### Summary: lattice parameter a and bulk modulus of crystals of space group P3m1 that contain sulfur

The table lists the lattice parameter a and bulk modulus of 14 crystals of space group P3m1 that contain sulfur, which I calculated with LDA in SIESTA.

```
crystal      a (Å)  bulk modulus (GPa)
CdCu3S4      3.660                  95
PtSeS        3.651                  82
CdHgS2       4.120                  79
In2CS        3.772                  78
Zn2TeS       4.031                  65
WSeS         3.196                  60
Zn3CdTe2SeS  4.128                  59
Hg2TeS       4.337                  57
HfSnSe3S     3.707                  46
SiSeS        3.365                  46
ZrTiSe2S2    3.542                  46
Zr2SeS3      3.629                  45
AlSiPS       3.523                  37
In4Se3S      3.958                  34
```

Hg2TeS has the largest lattice parameter a in the table (4.337 Å), and WSeS has the smallest lattice parameter a (3.196 Å). There is no clear pattern connecting the bulk modulus with the lattice parameter a in these data. The lattice parameter a hardly separates CdCu3S4 (3.660 Å) from Zr2SeS3 (3.629 Å), but the bulk modulus does, at 95 GPa and 45 GPa. The mean lattice parameter a is 4.165 Å for the 3 crystals that contain tellurium and 3.648 Å for the remaining ones.